Calculations with Quantum ESPRESSO at the WC level supply the band gaps of the 6 crystals of four elements assembled in the table. Structural relaxation preceded the calculations and was performed with r2SCAN. The column of mean atomic masses derives from the formulas and not from the calculations.

```
crystal	mean atomic mass (u)	band gap (eV)
AlGa3TlSb5 (R3m)	105	0.0
TiTaV2Ge2 (P4mm)	79	0.0
Ga2InAs2P (Imm2)	73	0.3
Zr5Hf3C2N6 (Pm)	69	0.0
Mg3ZnCd4O8 (P1)	45	0.7
YSc2Ga2N5 (R3m)	39	0.8
```

Taken together, the entries show the band gap falling as the mean atomic mass grows in most cases, so that a higher mean atomic mass mostly goes with a smaller band gap. One departure from the trend concerns Ga2InAs2P and Zr5Hf3C2N6. Although the mean atomic mass of Ga2InAs2P is higher, at 73 u compared with 69 u, its band gap is larger, 0.3 eV against 0.0 eV.